For 10 films with (010) faces that contain sulfur, the surface energy and mean nearest-neighbour distance were computed at the PET-MAD-S 1.6 level with UPET 0.3.1. The values are given in the table.

```
crystal	crystal structure	film	surface energy (J/m²)	mean nearest-neighbour distance (Å)
AlGaS3(010)	Cc	12.8 Å	0.57	2.23
CuAsS(010)	Pnma	7.7 Å	0.50	2.24
Ag2GeS3(010)	Cmc2_1	3.5 Å	0.26	2.25
MgZn3SeS3(010)	Cm	7.8 Å	0.47	2.31
Ru2SnSeS2(010)	Pc	6.0 Å	1.04	2.33
Zn2CdHgS4(010)	Cm	7.9 Å	0.32	2.34
Zn3Hg2SeS4(010)	Imm2	5.9 Å	0.42	2.37
AgBiS(010)	Pnma	8.8 Å	0.38	2.49
Hg3SeS2(010)	Cm	6.3 Å	0.25	2.53
NaY2ScS4(010)	C2/m	5.8 Å	1.09	2.64
```

Within this set of crystals, the mean nearest-neighbour distance showed no clear dependence on the surface energy. The calculations placed NaY2ScS4(010) at the top of the range in mean nearest-neighbour distance, with 2.64 Å, and AlGaS3(010) at the bottom, with 2.23 Å.